We worked through 10 single layers in CP2K, computing the ionisation energy, electron affinity and band gap of each with rev-vdW-DF2, and the results went into the table below.

| crystal | ionisation energy (eV) | electron affinity (eV) | band gap (eV) |
|---|---|---|---|
| Hf3TiSe8 | 5.573 | 5.384 | 0.189 |
| InGeSbSe4 | 5.662 | 5.091 | 0.571 |
| PtSn3Se8 | 5.901 | 5.008 | 0.893 |
| Si3H | 4.651 | 3.667 | 0.985 |
| PbTe | 4.325 | 3.167 | 1.158 |
| PtSnS4 | 6.362 | 5.080 | 1.282 |
| PbSe | 4.626 | 3.274 | 1.352 |
| InSe | 6.196 | 4.740 | 1.456 |
| PbS | 4.572 | 2.821 | 1.751 |
| GaSe | 5.881 | 4.018 | 1.863 |

Looking down the ionisation energy column, PtSnS4 came out on top with 6.362 eV, while PbTe was at the other end with 4.325 eV. There was a rough trend: a higher ionisation energy tended to come with a larger electron affinity. InSe and Hf3TiSe8 were among the cases that broke the trend. With 6.196 eV, InSe had an ionisation energy that was higher than the 5.573 eV of Hf3TiSe8, and still its electron affinity of 4.740 eV was smaller than the 5.384 eV of Hf3TiSe8. We saw the same thing again with PtSn3Se8 and InGeSbSe4. Of the two, PtSn3Se8 had the higher ionisation energy (5.901 eV versus 5.662 eV), and still it had the smaller electron affinity, 5.008 eV versus 5.091 eV. We grouped together the 3 crystals that contain lead. Their ionisation energy averaged 4.508 eV, while the other crystals averaged 5.747 eV.